For 12 crystals of four elements, we calculated the net spin moments per atom with AM05 in VASP, and the results are gathered in the table below. Before these calculations, the structures were relaxed with a different method, PBEsol. The mean atomic mass follows from the formula and does not depend on the calculations.

| crystal | structure | mean atomic mass (u) | net moment per atom (μB) |
|---|---|---|---|
| Fe3Ir6Si2Ge | P-3m1 | 120.80 | 0.85 |
| Ba2NiMoO6 | Fm-3m | 52.53 | 0.20 |
| HfTiV2O8 | C222 | 38.02 | 0.16 |
| SrYCoO4 | Cmcm | 42.78 | 0.13 |
| CaTiCuH6 | F-43m | 17.50 | 0.12 |
| SrTiCuH6 | F-43m | 22.79 | 0.12 |
| BaTiCuH6 | F-43m | 28.31 | 0.11 |
| SrLiTiH6 | F-43m | 16.50 | 0.11 |
| TaRuPb2O6 | P4/mmm | 79.24 | 0.09 |
| V2SnPbO6 | Fm-3m | 52.38 | 0.06 |
| TiMo3CN3 | P3m1 | 48.72 | 0.05 |
| TiMo3C2N2 | P3m1 | 48.47 | 0.02 |

Among these crystals, Fe3Ir6Si2Ge has the largest net spin moment per atom, at 0.85 μB, and TiMo3C2N2 the smallest net spin moment per atom, at 0.02 μB. Knowing the mean atomic mass of a crystal here tells us little about its net spin moment per atom.